### Calculated ionisation energy, band gap and electron affinity of single layers

Below are the ionisation energy, band gap and electron affinity of 9 single layers. They were calculated with revPBE+D3(BJ). The program was GPAW. The crystal structures had been relaxed beforehand with a different method, PBE+D3(BJ).

\begin{tabular}{lrrr}
\hline
crystal & ionisation energy (eV) & band gap (eV) & electron affinity (eV) \\
\hline
CaCdH4O4 & 4.5 & 3.407 & 1.082 \\
Mg2SnBr6 & 6.2 & 2.943 & 3.304 \\
MgPb3I8 & 6.0 & 2.847 & 3.120 \\
GaS & 6.0 & 2.586 & 3.455 \\
CuAgI2 & 4.8 & 1.979 & 2.777 \\
InS & 6.3 & 1.925 & 4.405 \\
Ge2AsP & 5.2 & 1.671 & 3.501 \\
Bi2S3 & 6.3 & 1.186 & 5.125 \\
Bi2Te3 & 5.1 & 1.160 & 3.950 \\
\hline
\end{tabular}

Where the electron affinity is larger, the ionisation energy is usually higher too. Bi2Te3 and Mg2SnBr6 go against this tendency. The electron affinity of Bi2Te3 is larger, at 3.950 eV against 3.304 eV. Yet its ionisation energy is lower, at 5.1 eV against 6.2 eV.